Each of the 10 films that contain selenium below is given with its ionisation energy and minimum direct gap. These were calculated with HSE06@PBE in GPAW. The structures were not relaxed with the method used here. They were relaxed with PBE first.

\begin{tabular}{lrrrr}
\hline
crystal & crystal structure & film & ionisation energy (eV) & minimum direct gap (eV) \\
\hline
Mg2SeS(11-20) & P3m1 & 8.3 Å & 7.05 & 4.01 \\
Ga2SeS2(100) & Imm2 & 7.5 Å & 6.84 & 3.31 \\
Zn2CdSe3(11-20) & P3m1 & 4.2 Å & 6.50 & 3.05 \\
MgZn2SeS2(100) & I-4m2 & 6.0 Å & 6.49 & 3.16 \\
In2Se3(100) & Imm2 & 10.4 Å & 6.29 & 1.99 \\
Cd3TeSe2(11-20) & P3m1 & 4.5 Å & 6.16 & 2.61 \\
GeSe2(100) & Fdd2 & 12.7 Å & 5.91 & 1.84 \\
Ca3Se2S(11-20) & P-6m2 & 8.2 Å & 5.48 & 3.27 \\
PbSe(001) & rock salt & 18.6 Å & 4.78 & 1.22 \\
CsRbAu2Se2(010) & Amm2 & 14.3 Å & 4.73 & 2.48 \\
\hline
\end{tabular}

Of these crystals, Mg2SeS(11-20) has the largest minimum direct gap, at 4.01 eV. PbSe(001) has the smallest minimum direct gap, at 1.22 eV. Crystals with a larger minimum direct gap mostly have a higher ionisation energy too. One exception is Ca3Se2S(11-20) against In2Se3(100). Ca3Se2S(11-20) has the larger minimum direct gap (3.27 eV against 1.99 eV), but its ionisation energy is lower: 5.48 eV against 6.29 eV.